## Crystals that contain barium: longitudinal speed of sound, shear modulus, mean nearest-neighbour distance and maximum zone-centre phonon frequency without LO shift

Calculations with SevenNet-0 in SevenNet gave the longitudinal speed of sound, shear modulus, mean nearest-neighbour distance and maximum zone-centre phonon frequency without LO shift of 12 crystals that contain barium, which are collected in this table.

| crystal | structure | longitudinal speed of sound (km/s) | shear modulus (GPa) | mean nearest-neighbour distance (Å) | max. phonon at Γ, no LO shift (cm⁻¹) |
|---|---|---|---|---|---|
| BaNaTi2O6 | P4/mmm | 7.4 | 74 | 2.147 | 690 |
| Ba3V2O7 | I4/mmm | 5.1 | 46 | 2.167 | 574 |
| BaSrZr2O6 | Pmm2 | 6.6 | 75 | 2.244 | 734 |
| Ba3GeO | Pm-3m | 3.4 | 16 | 2.963 | 203 |
| BaZnNF | P4/nmm | 3.9 | 19 | 2.395 | 412 |
| BaSnO3 | cubic perovskite | 6.0 | 81 | 2.267 | 573 |
| BaReF6 | R-3m | 3.3 | 11 | 2.091 | 584 |
| BaSrZr2O6 | Fm-3m | 7.0 | 87 | 2.289 | 804 |
| BaAlGaH2O3 | P-62c | 5.2 | 32 | 1.951 | 1144 |
| Ba3Cu3SiGe2 | R32 | 3.4 | 17 | 2.800 | 219 |
| Ba2LiAlO4 | P4/mmm | 5.0 | 34 | 2.101 | 841 |
| BaNaHfNbO6 | F-43m | 6.6 | 81 | 2.207 | 825 |

- Where the shear modulus was higher, the longitudinal speed of sound was usually higher too.
- BaSnO3 and BaNaTi2O6 went against this. With a shear modulus of 81 GPa, BaSnO3 exceeded BaNaTi2O6, at 74 GPa, yet the longitudinal speed of sound of BaSnO3 was 6.0 km/s and thus lower than the 7.4 km/s of BaNaTi2O6.
- A mean longitudinal speed of sound of 5.8 km/s was found for the 9 crystals that contain oxygen, compared with 3.5 km/s for the remaining ones.
- The calculated longitudinal speed of sound was highest for BaNaTi2O6 (7.4 km/s) and lowest for BaReF6 (3.3 km/s).